### Computed elastic constant C44, longitudinal speed of sound and mean nearest-neighbour distance across crystals that contain barium

The table lists elastic constant C44, longitudinal speed of sound and mean nearest-neighbour distance for 10 crystals that contain barium. All values were calculated with PBEsol in GPAW 26.7.0.

\begin{tabular}{lrrr}
\hline
crystal & C44 (GPa) & longitudinal speed of sound (km/s) & mean nearest-neighbour distance (Å) \\
\hline
BaLiBi (P-6m2) & 15 & 3.04 & 3.10 \\
BaTeS2 (P-42\_1m) & 35 & 3.93 & 2.67 \\
BaO (rock salt) & 36 & 4.64 & 2.76 \\
BaPd2 (cubic Laves) & 41 & 3.77 & 2.97 \\
Ba2SrSi6 (P-3m1) & 52 & 5.17 & 2.68 \\
BaPt2 (cubic Laves) & 53 & 3.64 & 2.96 \\
BaZr2PbO6 (P4/mmm) & 71 & 6.24 & 2.25 \\
BaZrO3 (cubic perovskite) & 88 & 6.87 & 2.26 \\
BaTaNO2 (P4/mmm) & 122 & 6.56 & 2.21 \\
BaVO3 (cubic perovskite) & 135 & 7.29 & 2.12 \\
\hline
\end{tabular}

Compare the two ends. BaVO3 shows the highest longitudinal speed of sound, 7.29 km/s. BaLiBi shows the lowest longitudinal speed of sound, 3.04 km/s. Look at longitudinal speed of sound and mean nearest-neighbour distance side by side. A higher longitudinal speed of sound usually comes with a smaller mean nearest-neighbour distance. One exception is BaO compared with BaTeS2. The longitudinal speed of sound of BaO is higher (4.64 km/s against 3.93 km/s). Its mean nearest-neighbour distance, 2.76 Å, is still larger than the 2.67 Å of BaTeS2.